# Formation energy and lattice parameter c for a set of crystals of space group P1 that contain phosphorus

For 11 crystals of space group P1 that contain phosphorus, the table gives the formation energy and lattice parameter c. These are calculated values, obtained with LDA in CP2K.

| crystal | formation energy (eV/atom) | c (Å) |
|---|---|---|
| AlGa2InSb3P | −0.15 | 11.219 |
| ScAl6Ga3In2P12 | −0.51 | 10.059 |
| Sc2Al6Ga3InP12 | −0.56 | 10.042 |
| Ga2In4Sb3AsP2 | −0.17 | 9.499 |
| Al10GaInP6N6 | −0.77 | 9.119 |
| AlGa3In2AsP5 | −0.36 | 8.797 |
| Al2GaInP4 | −0.46 | 7.795 |
| Al6GaBP8 | −0.51 | 7.516 |
| Ga4In2Sb3AsP2 | −0.21 | 7.246 |
| Ga2In4As3P3 | −0.25 | 7.102 |
| Ga4In2SbAs3P2 | −0.27 | 7.069 |

At 11.219 Å, AlGa2InSb3P tops the table in lattice parameter c, while Ga4In2SbAs3P2 sits at the bottom with 7.069 Å. Knowing the lattice parameter c of a crystal here tells you little about its formation energy, because the two do not track each other in any clear way. A mean lattice parameter c of 9.221 Å is found for the 7 crystals that contain aluminium, against 7.729 Å for the remaining ones.